### Calculated work function and density of states near the Fermi level for films with (100) faces that contain bismuth

For 8 films with (100) faces that contain bismuth, work function and density of states near the Fermi level were computed with r2SCAN, using VASP, and are collected below. Structures were relaxed beforehand with PBEsol.

```
crystal            crystal structure                    film  work function (eV)  DOS within 0.2 eV of the Fermi level (states/eV per atom)
LiLaBi2(100)                  P4/nmm                   9.1 Å                 3.7                                                       0.39
Os3Bi2Sb4(100)                     –  9 Å, Bi at the surface                 4.4                                                       0.61
In3Tl2Sn5Bi5(100)                  –  9 Å, Tl at the surface                 4.0                                                       0.52
InAu3BiSb(100)                P2_1/m                  14.8 Å                 4.2                                                       0.38
InNi2Bi(100)                  Pmn2_1                   8.0 Å                 4.2                                                       0.59
KMg3Hg2Bi3(100)                    –  7 Å, Hg at the surface                 4.4                                                       0.64
In3Hg2Sn5Bi5(100)                  –  9 Å, Hg at the surface                 4.1                                                       0.43
InAgBi(100)                     Imm2                   4.8 Å                 4.0                                                       0.30
```

Set side by side, density of states near the Fermi level and work function mostly move in the same direction, a higher density of states near the Fermi level going with a larger work function. An exception is In3Tl2Sn5Bi5(100) against InAu3BiSb(100). Its density of states near the Fermi level is higher (0.52 states/eV per atom against 0.38 states/eV per atom), yet its work function is smaller (4.0 eV against 4.2 eV). Looking down the density of states near the Fermi level column, the values run from 0.30 states/eV per atom for InAgBi(100) to 0.64 states/eV per atom for KMg3Hg2Bi3(100).